### Density, mean nearest-neighbour distance and band gap of crystals that contain aluminium from calculation

Below are 7 crystals that contain aluminium. Their density, mean nearest-neighbour distance and band gap come from r2SCAN calculations carried out in the unnamed plane-wave code. Unlike the other columns, the mean atomic mass comes directly from the formula, not from the calculations.

```
crystal                mean atomic mass (u)  density (g/cm³)  mean nearest-neighbour distance (Å)  band gap (eV)
AlIn3Tl2Sb6 (C222)                      126              6.0                                2.785           0.00
LaNbAlPbO6 (P4_2/mmc)                    56              7.7                                2.093           0.00
TaVAl6 (P4/mmm)                          49              5.4                                2.682           0.00
AlGa2AsN2 (Imm2)                         45              5.2                                2.006           0.00
AlB3As4 (P-43m)                          45              4.7                                2.162           1.12
Al8Co3Ni (Pm-3m)                         38              4.2                                2.431           0.00
BaScAlB2O7 (R3)                          29              2.9                                1.579           5.02
```

Among these crystals, BaScAlB2O7 has the lowest density, 2.9 g/cm³, while that of LaNbAlPbO6 is highest, 7.7 g/cm³. A higher mean atomic mass tends to go with a higher density in this table. The tendency does not hold for AlIn3Tl2Sb6 and LaNbAlPbO6. Although AlIn3Tl2Sb6 has the higher mean atomic mass, 126 u compared with 56 u, its density of 6.0 g/cm³ is lower than the 7.7 g/cm³ of LaNbAlPbO6. The heavier atoms of AlIn3Tl2Sb6 do not make it denser than LaNbAlPbO6, because they are spread over more space. Its volume per atom, 34.870 Å³, exceeds the 12.151 Å³ of LaNbAlPbO6, and density is mass divided by volume per atom.